## Crystals that contain aluminium: refractive index at 589 nm and median optical transition energy

Calculations with r2SCAN (shifted to the DSH gap) in VASP provided the refractive index at 589 nm and median optical transition energy of the 6 crystals that contain aluminium in the table. The column of mean atomic masses follows from the formulas and requires no calculation of the crystals.

\begin{tabular}{lrrrr}
\hline
crystal & structure & mean atomic mass (u) & refractive index at 589 nm & median optical transition energy (eV) \\
\hline
YAlO3 & cubic perovskite & 32.8 & 1.92 & 11.79 \\
LaYAl2O6 & P4/mmm & 37.8 & 1.95 & 11.65 \\
LaAlO3 & cubic perovskite & 42.8 & 1.98 & 11.58 \\
Al2TeS2 & I4\_1md & 49.1 & 2.34 & 7.27 \\
AlGaTeS2 & Pmm2 & 57.7 & 2.40 & 7.15 \\
AlGaTeS2 & Imm2 & 57.7 & 2.41 & 7.14 \\
\hline
\end{tabular}

Of the crystals in the table, AlGaTeS2 (Imm2) has the highest refractive index at 589 nm (2.41) and YAlO3 the lowest refractive index at 589 nm (1.92). The order of the crystals by refractive index at 589 nm is the exact reverse of their order by median optical transition energy.